## Net spin moment per atom and degree of spin polarisation near the Fermi level in a set of crystals that contain iron

For 14 crystals that contain iron, the net spin moment per atom and degree of spin polarisation near the Fermi level were calculated with vdW-DF, using SIESTA, and are listed in the table. All geometries had been relaxed with PBEsol prior to the calculations reported here. The mean atomic mass comes from the formula of each crystal rather than from the calculations.

| crystal | structure | mean atomic mass (u) | net moment per atom (μB) | degree of spin polarisation (%) |
|---|---|---|---|---|
| MnFeSeS | R3m | 55.5 | 1.25 | 58 |
| Fe3Ni | Cu3Au type | 56.6 | 1.72 | 1 |
| FeNi | P4/mmm | 57.3 | 1.60 | 39 |
| FeCo | Cmmm | 57.4 | 2.13 | 66 |
| MnFeNi6 | P4/mmm | 57.9 | 1.20 | 39 |
| MnFeCo3Ni3 | P-4m2 | 58.0 | 1.41 | 6 |
| MnFeCo3Ni3 | Pmm2 | 58.0 | 1.32 | 4 |
| FeNi3 | R-3m | 58.0 | 1.07 | 68 |
| Fe4Co2NiPd | P4mm | 63.3 | 1.92 | 69 |
| Fe3Pd | Cu3Au type | 68.5 | 2.09 | 75 |
| Fe4CoNi2Pt | P4/mmm | 74.3 | 1.68 | 34 |
| MnFeNi3Pd3 | Pmm2 | 75.8 | 1.20 | 45 |
| FeCoNiPt | Pmmm | 92.1 | 1.38 | 43 |
| MnFeNi3Pt3 | Pmm2 | 109.0 | 1.22 | 28 |

There is no clear connection between the net spin moment per atom and the degree of spin polarisation near the Fermi level of these crystals. Of the crystals listed, 11 contain nickel. Their mean degree of spin polarisation near the Fermi level is 34 %, compared with 66 % for the others.